The following table holds the surface energy and electron affinity of 11 films that contain indium. The values come from calculations in Quantum ESPRESSO with PBEsol.

\begin{tabular}{lrrrr}
\hline
crystal & crystal structure & film & surface energy (J/m²) & electron affinity (eV) \\
\hline
InHO2(100) & Pmn2\_1 & 6.6 Å & 1.17 & 5.0 \\
AlGaInAs3(100) & Imm2 & 6.2 Å & 0.71 & 4.9 \\
Ga2InSb2P(010) & Imm2 & 8.6 Å & 0.58 & 4.3 \\
GaInBAs3(11-20) & P3m1 & 7.8 Å & 0.35 & 4.3 \\
Al2Ga2InP5(100) & I-4m2 & 3.9 Å & 0.71 & 3.8 \\
Al2In3P5(11-20) & R3m & 8.1 Å & 0.74 & 4.2 \\
GaInS3(11-20) & R3c & 6.4 Å & 0.40 & 5.0 \\
In2O3(0001) & R-3c & 19.3 Å & 1.21 & 5.2 \\
AlGaInN3(11-20) & P3m1 & 4.9 Å & 1.76 & 4.4 \\
GaInSe2(100) & Pmn2\_1 & 7.9 Å & 0.35 & 4.7 \\
Al2GaIn2As5(11-20) & R3m & 6.2 Å & 0.67 & 4.8 \\
\hline
\end{tabular}

The table shows no clear relation between the surface energy and the electron affinity.